The minimum optical phonon frequency, maximum zone-centre phonon frequency without LO shift and lattice parameter a of crystals of space group Pm-3m

For 6 crystals of space group Pm-3m, the following table gives the minimum optical phonon frequency, maximum zone-centre phonon frequency without LO shift and lattice parameter a as calculated with HISS in the unnamed plane-wave code. The mean atomic mass is not a result of the calculations. It follows directly from the formula.

```
crystal   min. optical phonon at Γ (cm⁻¹)  max. phonon at Γ, no LO shift (cm⁻¹)  mean atomic mass (u)  a (Å)
Mg4TeSe3                            62.32                                 271.8                  57.7  5.593
BaSr3O4                             95.80                                 318.4                  58.0  5.247
Y3AlO                              158.50                                 420.5                  61.9  4.713
Y3ScO                              146.34                                 295.5                  65.5  4.905
Y3GaO                              106.57                                 437.1                  70.5  4.682
Y3InO                              115.91                                 389.7                  79.5  4.765
```

- The lattice parameter a ranges from 4.682 Å for Y3GaO up to 5.593 Å for Mg4TeSe3.
- The maximum zone-centre phonon frequency without LO shift and the lattice parameter a mostly pull in opposite directions here: a higher maximum zone-centre phonon frequency without LO shift usually comes with a smaller lattice parameter a.
- Not every crystal fits, though. BaSr3O4 has a higher maximum zone-centre phonon frequency without LO shift than Y3ScO (318.4 cm⁻¹ against 295.5 cm⁻¹), yet a larger lattice parameter a (5.247 Å against 4.905 Å).
- Swapping one element for the next heavier one in its group does not change the lattice parameter a consistently, as this series shows: Y3AlO 4.713 Å, Y3GaO 4.682 Å, Y3InO 4.765 Å.